Listed here are 14 crystals that contain aluminium together with their minimum direct gap, density and volume per atom, which were computed with SCAN using VASP. The mean atomic mass is fixed by the formula of each crystal and is therefore not a calculated quantity.

\begin{tabular}{lrrrrr}
\hline
crystal & structure & minimum direct gap (eV) & mean atomic mass (u) & density (g/cm³) & volume per atom (Å³) \\
\hline
AlBP2 & R3m & 1.9 & 24.9 & 2.6 & 15.9 \\
Al2CdS4 & I-4 & 3.5 & 42.1 & 3.1 & 22.5 \\
ScAl2N3 & P3m1 & 3.5 & 23.5 & 3.3 & 11.7 \\
Al2CdS4 & spinel & 3.0 & 42.1 & 3.6 & 19.4 \\
Al2GaInS6 & P-3m1 & 1.5 & 43.1 & 3.6 & 19.7 \\
Al2O3 & R-3c & 7.2 & 20.4 & 4.0 & 8.4 \\
AlGa2In2P5 & R3m & 1.3 & 55.1 & 4.1 & 22.3 \\
Al5InN6 & P3m1 & 1.8 & 27.8 & 4.1 & 11.2 \\
GaAlAs2 & R3m & 1.2 & 61.6 & 4.5 & 22.7 \\
GaAlSb2 & P-4m2 & 0.6 & 85.1 & 4.9 & 29.0 \\
Al6GaInN8 & C2/m & 3.8 & 28.7 & 5.3 & 9.0 \\
SrZrAl2O6 & R32 & 4.0 & 32.9 & 5.4 & 10.2 \\
LaAlO3 & R-3c & 4.5 & 42.8 & 6.6 & 10.8 \\
AlBiO3 & I4/mcm & 2.0 & 56.8 & 8.9 & 10.6 \\
\hline
\end{tabular}

The volume per atom and the minimum direct gap tend to move in opposite directions: where the volume per atom is larger, the minimum direct gap is mostly smaller. The tendency does not hold for every pair. Al2CdS4 (I-4) has the larger volume per atom (22.5 Å³ against 11.2 Å³ for Al5InN6), yet its minimum direct gap of 3.5 eV is larger than that of Al5InN6, at 1.8 eV. At one end of the range stands GaAlSb2, whose volume per atom of 29.0 Å³ is the largest in the table, and at the other end Al2O3, with 8.4 Å³.